## Calculated shear modulus, transverse speed of sound, mean nearest-neighbour distance and formation energy of crystals of space group Cmmm

We computed the shear modulus, transverse speed of sound, mean nearest-neighbour distance and formation energy of 12 crystals of space group Cmmm with SevenNet-0 in SevenNet 0.13.0. The values are listed below.

| crystal | shear modulus (GPa) | transverse speed of sound (km/s) | mean nearest-neighbour distance (Å) | formation energy (eV/atom) |
|---|---|---|---|---|
| Na2PrTe2F | 15 | 1.951 | 2.855 | -1.6816 |
| Fe7PdPt8 | 53 | 1.873 | 2.666 | -0.1737 |
| Fe2CoPt | 62 | 2.255 | 2.579 | -0.1079 |
| V5Ir | 47 | 2.276 | 2.557 | -0.2766 |
| Fe2Ni9Pt | 58 | 2.394 | 2.463 | -0.0230 |
| Ni3RuSi8 | 15 | 1.713 | 2.363 | -0.3962 |
| Ni3IrSi8 | 12 | 1.415 | 2.353 | -0.4012 |
| BaSrPb2O6 | 50 | 2.561 | 2.300 | -1.7274 |
| YAlIn2N4 | 79 | 3.420 | 2.243 | -0.5391 |
| BaSrHf2O6 | 94 | 3.476 | 2.233 | -3.4107 |
| La3NbO7 | 62 | 3.225 | 2.183 | -3.3012 |
| ThMoB4 | 76 | 2.915 | 2.062 | -0.6400 |

The transverse speed of sound is highest for BaSrHf2O6 (3.476 km/s) and lowest for Ni3IrSi8 (1.415 km/s). Looking down the table, one sees that the transverse speed of sound mostly follows the shear modulus: crystals with a higher shear modulus usually have a higher transverse speed of sound. The trend does not hold for Fe2CoPt and BaSrPb2O6. Although Fe2CoPt has the higher shear modulus of the two (62 GPa against 50 GPa), its transverse speed of sound is lower than that of BaSrPb2O6 (2.255 km/s against 2.561 km/s). For the 3 crystals that contain oxygen, the mean transverse speed of sound comes to 3.087 km/s. The other crystals give a mean of 2.246 km/s.